**Computed lattice parameter a, elastic constant C12 and transverse speed of sound for crystals of the CsCl type**

The values in the table below are the lattice parameter a, elastic constant C12 and transverse speed of sound of 6 crystals of the CsCl type, calculated with rev-vdW-DF2 using CP2K 2026.2.

| crystal | a (Å) | C12 (GPa) | transverse speed of sound (km/s) |
|---|---|---|---|
| LaZn | 3.761 | 37.3 | 2.021 |
| YZn | 3.559 | 47.8 | 2.442 |
| LuZn | 3.462 | 54.6 | 1.988 |
| ScZn | 3.333 | 61.5 | 2.975 |
| ZrZn | 3.324 | 94.5 | 2.568 |
| OsSi | 2.956 | 145.4 | 3.035 |

The order by lattice parameter a is the exact reverse of the order by elastic constant C12 for every crystal in the table. Take ScZn 3.333 Å, YZn 3.559 Å, LaZn 3.761 Å, where one element moves down its group and the rest stay the same. The lattice parameter a goes up at every step.